**Calculated volume per atom and Young's modulus for crystals that contain antimony**

The table lists volume per atom and Young's modulus for 12 crystals that contain antimony, calculated with PBE in VASP.

| crystal | volume per atom (Å³) | Young's modulus (GPa) |
|---|---|---|
| CdSb2 (Pna2_1) | 37.150 | 38.1 |
| GaIn3Sb4 (Cm) | 34.857 | 51.9 |
| BiSb (P2_1/m) | 34.789 | 43.7 |
| GaIn2Sb3 (Imm2) | 34.247 | 55.0 |
| Al2InSb3 (Imm2) | 32.133 | 64.6 |
| ScSb (P6_3/mmc) | 31.724 | 31.6 |
| AlGa4Sb5 (I-4m2) | 30.102 | 71.0 |
| Al4Sb3As (Amm2) | 28.513 | 77.4 |
| Al2SbAs (Cm) | 26.719 | 84.1 |
| Sb3As5 (R3m) | 26.003 | 59.9 |
| Ga5Sb2As2P (Imm2) | 25.470 | 88.8 |
| B4SbAs2P (P-42m) | 14.414 | 267.5 |

The highest Young's modulus in the table belongs to B4SbAs2P (267.5 GPa), the lowest to ScSb (31.6 GPa). A larger volume per atom is mostly accompanied by a lower Young's modulus. GaIn3Sb4 and ScSb deviate from this tendency. GaIn3Sb4 has the larger volume per atom of the two (34.857 Å³ against 31.724 Å³), yet its Young's modulus is higher than that of ScSb (51.9 GPa against 31.6 GPa). As usual for PBE, volumes are expected to be slightly larger, and densities slightly lower, than measured values.